## Computed elastic constant C44, elastic constant C33 and transverse speed of sound of crystals of space group P3m1

Listed are 9 crystals of space group P3m1 with their elastic constant C44, elastic constant C33 and transverse speed of sound, all calculated with MACE-MPA-0 as implemented in MACE.

```
crystal    C44 (GPa)  C33 (GPa)  transverse speed of sound (km/s)
Ti2TaSiC2     156.26     322.15                               4.3
Pd5Pt3Si4      74.03     148.39                               2.2
LaCeO3         46.56     134.14                               2.0
CrCoTeSe       29.44     106.51                               1.9
NbVN           28.84     390.25                               2.6
Co3Ni4Sn4      28.55     237.88                               2.0
Ga3SbAs2       23.58     106.87                               2.3
Hg4Te2SeS      12.02      64.51                               1.4
GaAuSe2         6.46      84.47                               1.1
```

A higher elastic constant C33 generally goes with a higher transverse speed of sound across these crystals. Co3Ni4Sn4 and Ga3SbAs2 go against this tendency: Co3Ni4Sn4 has the higher elastic constant C33 (237.88 GPa against 106.87 GPa), yet its transverse speed of sound is lower (2.0 km/s against 2.3 km/s). The transverse speed of sound ranges from 1.1 km/s for GaAuSe2 to 4.3 km/s for Ti2TaSiC2. The mean transverse speed of sound is 1.5 km/s for the 3 crystals that contain selenium and 2.6 km/s for all others.